The density of states near the Fermi level, distance to the site's neighbours and change in volume per atom in this table belong to 7 point defects in crystals that contain aluminium and result from calculations with LDA in GPAW.

| crystal | crystal structure | defect | DOS within 0.4 eV of the Fermi level (states/eV per atom) | mean distance to neighbours (Å) | change in volume (%) |
|---|---|---|---|---|---|
| LiAl2Pd | Heusler | Mn-doped, cell of 32 atoms | 0.275 | 2.522 | −0.776 |
| Al4CuRu | P4/mmm | 12.5% Zn | 0.349 | 2.728 | −0.686 |
| Al3Ni5 | Cmmm | 20% Cu, −2% biaxial strain in the (001) plane | 0.455 | 2.544 | 1.306 |
| LiAlPI | R3m | 25% Zn | 0.247 | 2.335 | 1.346 |
| Ti4AlGeC2 | P-6m2 | In-doped, cell of 32 atoms | 0.370 | 2.911 | 1.551 |
| Al3InC3 | P-6m2 | 16.7% Sn | 0.206 | 2.136 | 3.804 |
| Al2Cu | I4/mcm | 25% Cd | 0.305 | 2.669 | 7.758 |

The density of states near the Fermi level is highest for Al3Ni5 with 20% Cu, at 0.455 states/eV per atom, and lowest for Al3InC3 with 16.7% Sn, at 0.206 states/eV per atom. As the distance to the site's neighbours rises, the density of states near the Fermi level tends to rise too. The tendency breaks for Al4CuRu with 12.5% Zn and Al3Ni5 with 20% Cu. With 2.728 Å against 2.544 Å, the distance to the site's neighbours of Al4CuRu with 12.5% Zn is larger, yet its density of states near the Fermi level (0.349 states/eV per atom) is lower than that of Al3Ni5 with 20% Cu (0.455 states/eV per atom). A similar distance to the site's neighbours does not guarantee a similar density of states near the Fermi level: Mn-doped LiAl2Pd and Al3Ni5 with 20% Cu have 2.522 Å and 2.544 Å, but 0.275 states/eV per atom and 0.455 states/eV per atom.